A comparison of substitution energy and density of states near the Fermi level in point defects in crystals that contain carbon

For this report, 8 point defects in crystals that contain carbon were studied. Their substitution energy and density of states near the Fermi level, as calculated with PBE in VASP, are shown in the table.

| crystal | crystal structure | defect | substitution energy (eV) | DOS within 0.4 eV of the Fermi level (states/eV per atom) |
|---|---|---|---|---|
| Ca2Si3C | R32 | P-doped, cell of 24 atoms | -1.881 | 0.31 |
| NbMo3C2N2 | P3m1 | O-doped, +1.2% biaxial strain in the (0001) plane, cell of 32 atoms | -0.904 | 0.33 |
| NbMo2CN2 | P3m1 | F-doped, cell of 24 atoms | 0.569 | 0.43 |
| ZrHfC2 | R-3m | Mo-doped, +1% biaxial strain in the (0001) plane, cell of 32 atoms | 1.986 | 0.21 |
| ZrHfCN | R3m | Mo-doped, cell of 28 atoms | 2.511 | 0.23 |
| W2C | P-31m | S-doped, cell of 27 atoms | 2.652 | 0.53 |
| Hf2Ta2CN3 | P-6m2 | W-doped, cell of 32 atoms | 3.388 | 0.32 |
| Ti5CN4 | I4/m | Sn-doped, cell of 30 atoms | 6.546 | 0.39 |

Comparing the density of states near the Fermi level with the substitution energy does not show a clear pattern in this table. Taking only the 3 crystals that contain hafnium, the mean density of states near the Fermi level comes out as 0.25 states/eV per atom, compared with 0.40 states/eV per atom for the remaining ones.